The table lists minimum direct gap, ionisation energy and electron affinity for 13 films that contain indium, calculated with HSE06@PBE in GPAW. The geometries come from an earlier relaxation with PBE.

```
crystal          crystal structure    film  minimum direct gap (eV)  ionisation energy (eV)  electron affinity (eV)
Al5InN6(10-10)                P31m   9.6 Å                      3.6                   6.919                   3.339
Al2GaInP4(010)                  Cm   4.0 Å                      3.0                   6.251                   3.447
AlGaInAs3(010)                  Cm   8.3 Å                      1.8                   5.451                   3.612
Ga4InP5(100)                  Imm2   7.9 Å                      2.0                   5.781                   3.808
GaInAsP(010)                Pmc2_1  21.5 Å                      1.2                   5.180                   4.015
InP(10-10)                wurtzite  10.9 Å                      1.5                   5.552                   4.016
Ga2InN3(010)                    Cm  10.0 Å                      1.8                   6.011                   4.308
In2CdSe4(101)                I-42m   5.3 Å                      2.1                   6.482                   4.332
In2Se3(110)                   Imm2   7.7 Å                      2.3                   6.645                   4.343
In2S3(10-11)                  R-3c   5.5 Å                      2.4                   6.841                   4.544
InGaZnO4(11-20)                R3m   5.0 Å                      2.7                   7.182                   4.547
ZnIn2Se4(101)                I-42m  15.7 Å                      1.7                   6.410                   4.743
In2O3(010)                    Pbcn   5.6 Å                      1.9                   7.590                   5.701
```

Crystals with a larger minimum direct gap mostly have a higher ionisation energy as well. Against this tendency, the minimum direct gap of Al2GaInP4(010) exceeds that of In2O3(010) (3.0 eV against 1.9 eV), while its ionisation energy is lower: 6.251 eV against 7.590 eV. The minimum direct gap is largest for Al5InN6(10-10), at 3.6 eV, and smallest for GaInAsP(010), at 1.2 eV.